### Calculated shear modulus, longitudinal speed of sound, bulk modulus and transverse speed of sound of crystals of space group Cm

The table that follows reports the shear modulus, longitudinal speed of sound, bulk modulus and transverse speed of sound of 9 crystals of space group Cm, each calculated with PET-OMat-S in UPET 0.3.1. Whether all of these crystals can be made is not something these calculations reveal, and some of them have so far existed only on paper.

| crystal | shear modulus (GPa) | longitudinal speed of sound (km/s) | bulk modulus (GPa) | transverse speed of sound (km/s) |
|---|---|---|---|---|
| MgCd3HgSe5 | 15 | 3.5 | 44 | 1.7 |
| AlInB2Sb4 | 28 | 4.2 | 54 | 2.3 |
| Al2In3As4P | 31 | 4.6 | 57 | 2.6 |
| Si9GeSn2 | 46 | 6.3 | 72 | 3.7 |
| Ge3C | 54 | 5.4 | 85 | 3.1 |
| TaNbP4 | 89 | 6.2 | 139 | 3.6 |
| CrFe10W | 95 | 5.1 | 132 | 3.1 |
| Ta3NbAsP3 | 107 | 5.8 | 195 | 3.2 |
| Si5GeSnC5 | 115 | 8.6 | 156 | 5.2 |

Crystals with a higher bulk modulus tend to have a higher shear modulus as well. Compare TaNbP4 with CrFe10W. The bulk modulus is higher for TaNbP4 (139 GPa against 132 GPa), but the shear modulus of TaNbP4 is lower (89 GPa against 95 GPa). Among these crystals, Si5GeSnC5 has the highest shear modulus at 115 GPa, while MgCd3HgSe5 has the lowest at 15 GPa.